### Results for point defects in crystals that contain silicon: distance to the site's neighbours, change in volume per atom and density of states near the Fermi level

This table holds calculated distance to the site's neighbours, change in volume per atom and density of states near the Fermi level for 10 point defects in crystals that contain silicon. The method was r2SCAN+SOC, run in the unnamed code.

```
crystal	crystal structure	defect	mean distance to neighbours (Å)	change in volume (%)	DOS within 0.4 eV of the Fermi level (states/eV per atom)
BaSi2	CdI2 type	25% Sc	3.08	-7.00	0.3
Y5Si3	P6_3/mcm	Zr-doped, cell of 32 atoms	3.00	-1.35	0.6
WSi2	I4/mmm	Pt-doped, cell of 48 atoms	2.65	0.48	0.1
ThSi2	I4_1/amd	10% La	3.19	0.57	0.6
Nb5Si3	P6_3/mcm	5% Hf	2.69	0.59	0.7
YSi2	I4_1/amd	Sb-doped, cell of 54 atoms	2.66	1.89	0.4
WSiGe	I4mm	11.1% In	2.75	2.41	0.2
Cr3Si	Pm-3n	Sb-doped, cell of 32 atoms	2.70	2.99	0.7
FeSi	CsCl type	Sb-doped, cell of 32 atoms	2.45	3.21	0.7
VSiC2	P3m1	12.5% Bi	2.30	3.81	0.4
```

Crystals with a larger change in volume per atom mostly have a smaller distance to the site's neighbours. WSiGe with 11.1% In is an exception. Its change in volume per atom is larger than that of Pt-doped WSi2, 2.41 % against 0.48 %. Yet its distance to the site's neighbours is larger, 2.75 Å against 2.65 Å.